Crystals that contain oxygen: band gaps

Listed below are 11 crystals that contain oxygen together with their band gaps, as calculated in SIESTA at the vdW-DF-cx level. We take the structures as relaxed with PBE, a separate method from the one behind the tabulated values. The column of mean atomic masses needs no calculation, since it comes straight from the formula.

```
crystal       structure  band gap (eV)  mean atomic mass (u)
La2FeCoO6        P4/mmm           0.00                  48.9
Tl2FePb2O6       I4/mmm           0.00                  88.6
HfNb3O8            Pmm2           0.00                  48.8
Si2SnCO8           Pmmm           0.17                  26.2
ScFe3O6              R3           0.50                  30.8
YHO              P4/nmm           1.95                  35.3
ZrHfSiO6           P3m1           2.38                  43.8
Sr2MgNb2PbO9      P-3m1           2.81                  49.1
LaYAl2O6         P4/mmm           3.06                  37.8
La3LuO6             R-3           3.72                  68.8
SiO2             C222_1           5.77                  20.0
```

Knowing the band gap of a crystal here tells us little about its mean atomic mass. If we separate out the 3 crystals that contain iron, their mean band gap comes to 0.17 eV, compared with 2.48 eV for the rest.